# Calculated ionisation energy, band gap and electron affinity of films with (100) faces

This table holds 9 films with (100) faces. Its columns give the ionisation energy, band gap and electron affinity. All values came from HSEsol calculations in VASP 6.6.1. A prior relaxation with PBEsol supplied the crystal structures.

```
crystal       crystal structure             film  ionisation energy (eV)  band gap (eV)  electron affinity (eV)
TiO2(100)                rutile           11.5 Å                    8.74           3.54                   5.197
GaInS2(100)              Pmn2_1            3.8 Å                    6.16           1.85                   4.308
GaInP2(100)              Pmn2_1            6.0 Å                    6.00           1.75                   4.242
HfTiO4(100)                  C2            9.7 Å                    8.82           4.59                   4.229
TiGeO4(100)              Pmn2_1            7.3 Å                    7.31           3.33                   3.984
Si5Ge(100)                 Imm2  7.8 Å, H-capped                    5.16           1.84                   3.316
NaZnP(100)               P4/nmm           10.0 Å                    4.24           1.29                   2.954
SiGe(100)                  Pmma  3.9 Å, H-capped                    5.47           2.86                   2.613
LiCuBr2(100)             Pmn2_1            4.0 Å                    6.56           4.13                   2.429
```

The band gap was largest for HfTiO4(100) (4.59 eV) and smallest for NaZnP(100) (1.29 eV). A larger band gap generally went with a higher ionisation energy. This was a tendency, not a strict rule. The tendency failed for Si5Ge(100) and GaInP2(100). Si5Ge(100) had a larger band gap (1.84 eV against 1.75 eV). But its ionisation energy of 5.16 eV was lower than the 6.00 eV of GaInP2(100). The mean band gap was 3.82 eV for the 3 crystals that contain oxygen. It was 2.29 eV for all other crystals.